## Results for crystals that contain silicon: formation energy, volume per atom and density

For this sheet I ran SevenNet-l3i5 calculations in SevenNet on 12 crystals that contain silicon. The table gives the resulting formation energy, volume per atom and density.

| crystal | structure | formation energy (eV/atom) | volume per atom (Å³) | density (g/cm³) |
|---|---|---|---|---|
| Si6GeSnO16 | Fmmm | -2.26 | 8.788 | 4.85 |
| Al2SiO5 | P-1 | -2.93 | 9.476 | 3.55 |
| HfSiO4 | P4/nbm | -3.05 | 9.817 | 7.63 |
| Zn2SiO4 | spinel | -1.90 | 10.085 | 5.24 |
| FeCo6RuSi8 | R3 | -0.59 | 11.229 | 6.80 |
| SiGe2CN4O2 | P1 | -0.61 | 11.461 | 3.96 |
| HfSiSn2O8 | Pmmm | -2.20 | 11.595 | 6.83 |
| CoNiSiGe | Pmn2_1 | -0.40 | 12.623 | 7.18 |
| SiO2 | Pna2_1 | -2.80 | 15.596 | 2.13 |
| Li2ZnSi3 | P3m1 | -0.12 | 15.635 | 2.89 |
| Pd2SiGe | Pmn2_1 | -0.50 | 15.934 | 8.17 |
| SiSn | Pmm2 | 0.15 | 27.368 | 4.45 |

Crystals with a higher formation energy mostly have a larger volume per atom as well. One counterexample is FeCo6RuSi8 compared with SiO2. Its formation energy is higher (-0.59 eV/atom versus -2.80 eV/atom), while its volume per atom is smaller (11.229 Å³ versus 15.596 Å³).

I find the highest formation energy for SiSn (0.15 eV/atom) and the lowest for HfSiO4 (-3.05 eV/atom). The mean formation energy is -2.25 eV/atom among the 7 crystals that contain oxygen and -0.29 eV/atom among the others.